## Crystals that contain sulfur compared by density and effective electron mass

Calculations with PBE in VASP 6.6.1 give the density and effective electron mass shown here. The set holds 15 crystals that contain sulfur. The formula fixes the mean atomic mass. It is not an output of the calculations.

```
crystal	structure	density (g/cm³)	mean atomic mass (u)	electron mass (mₑ)
SiS2O6	P2_1/c	2.7	21	0.855
NaH6SO6F	R3	2.3	12	0.677
TiPbS3	Amm2	4.9	70	0.656
K2ZrZnS4	F-43m	2.0	45	0.500
K3PS4	I-42m	1.7	35	0.491
HgSO4	F-43m	3.2	49	0.441
Ba2SO	P3m1	3.8	81	0.402
SnS2O6	Pa-3	3.5	31	0.349
Bi2S3	Pnma	6.4	103	0.334
Ga2S3	Cc	3.5	47	0.244
Na2BiSbTeS3	Cm	4.8	75	0.216
Pb3SeS2	Imm2	7.5	127	0.155
Zn4Cd4TeSeS6	Fmm2	4.7	69	0.113
ZnCdSeS	P-4m2	4.8	72	0.101
Cd5Te2S3	I-4m2	5.1	91	0.068
```

- In most cases, the mean atomic mass is lower when the effective electron mass is larger. This is a tendency, not a law.
- TiPbS3 goes against this. Its effective electron mass is larger than that of SnS2O6, 0.656 mₑ against 0.349 mₑ. Yet its mean atomic mass is higher: 70 u against 31 u.
- Split the table in two. The 3 crystals that contain cadmium average 0.094 mₑ in effective electron mass, the others 0.443 mₑ.
- Compare the two ends. SiS2O6 shows the largest effective electron mass, 0.855 mₑ. Cd5Te2S3 shows the smallest effective electron mass, 0.068 mₑ.

Not all of these crystals may be possible to make. The calculations do not settle this, and some exist only on paper.